Here we look at 6 crystals that contain arsenic. Their transverse speed of sound, estimated Vickers hardness and density were calculated with PBE, using VASP 6.6.1, and are given in the table.

```
crystal	structure	transverse speed of sound (km/s)	estimated Vickers hardness (GPa)	density (g/cm³)
Al2AsP	P3m1	3.74	6	2.995
In5Sb3As2	I-4m2	1.97	3	5.368
Al4As3P	R3m	3.55	6	3.304
Al2AsP	Pm	3.80	7	2.997
AlGaIn2As4	Pmm2	2.50	5	4.903
AlIn3As3P	Pm	2.49	5	4.802
```

In5Sb3As2 comes out with the highest density in the table, 5.368 g/cm³, while Al2AsP (P3m1) has the lowest, 2.995 g/cm³. When we compare the density with the transverse speed of sound, we see that a higher density usually comes with a lower transverse speed of sound. One case that goes against this is Al2AsP (Pm) compared with Al2AsP (P3m1). With a density of 2.997 g/cm³ against 2.995 g/cm³, Al2AsP (Pm) has the higher density, but its transverse speed of sound of 3.80 km/s is higher than the 3.74 km/s of Al2AsP (P3m1). For the 3 crystals in the table that contain indium, the mean density comes to 5.024 g/cm³. For all the others it is 3.099 g/cm³.